### Substitution energy and distance to the site's neighbours for a set of point defects in crystals that contain cadmium

Below are the substitution energy and distance to the site's neighbours of 16 point defects in crystals that contain cadmium. All values come from SevenNet-0 calculations run in SevenNet.

```
crystal     crystal structure                                                                defect  substitution energy (eV)  mean distance to neighbours (Å)
CsCdF3       cubic perovskite                                            Ba-doped, cell of 40 atoms                    -3.061                             3.00
Cd4HgS5                   R3m                                            Cl-doped, cell of 30 atoms                    -0.813                             2.87
In2CdO4                spinel                                             F-doped, cell of 28 atoms                    -0.750                             2.41
MgBe8CdCu2              P-4m2                                            Au-doped, cell of 48 atoms                    -0.479                             2.67
Zn2CdS3                 I-4m2                                            Cl-doped, cell of 30 atoms                    -0.178                             2.65
MgCdTe2                 P-4m2                                             I-doped, cell of 32 atoms                    -0.157                             3.04
CdPbSeS                   R3m                                            In-doped, cell of 28 atoms                    -0.112                             2.78
MgZn3Cd2O6                 Cm                                            Sn-doped, cell of 36 atoms                     0.016                             2.14
AlInCdO4                  R3m  Sn-doped, +1.5% biaxial strain in the (0001) plane, cell of 28 atoms                     0.161                             2.14
MgZn2CdS4                 R3m                                            In-doped, cell of 32 atoms                     0.413                             2.52
Cd3TeSeS                 P3m1                                             P-doped, cell of 24 atoms                     1.031                             2.50
MgCd2Se3               Cmc2_1                                            In-doped, cell of 24 atoms                     1.355                             2.68
Be3CdSeS3                P3m1                                            As-doped, cell of 32 atoms                     1.924                             2.14
MgCdC2O6                  R-3                                            Li-doped, cell of 40 atoms                     2.809                             2.19
MgZn6CdO8                  Cm                                             P-doped, cell of 32 atoms                     3.866                             2.37
CdH2O2                      –                                      N-doped, sheet, cell of 35 atoms                     4.267                             1.03
```

The largest distance to the site's neighbours in the table belongs to I-doped MgCdTe2, at 3.04 Å, and the smallest to N-doped CdH2O2, at 1.03 Å. Crystals with a higher substitution energy mostly have a smaller distance to the site's neighbours, though not in every case. Against this trend, In-doped MgCd2Se3 has a higher substitution energy than F-doped In2CdO4 (1.355 eV and -0.750 eV), but its distance to the site's neighbours of 2.68 Å is larger than the 2.41 Å of F-doped In2CdO4. On average, the distance to the site's neighbours comes to 2.05 Å for the 6 crystals that contain oxygen, against 2.69 Å for the rest. In these results, defects are neutral and energies refer to atoms exchanged with the pure elements.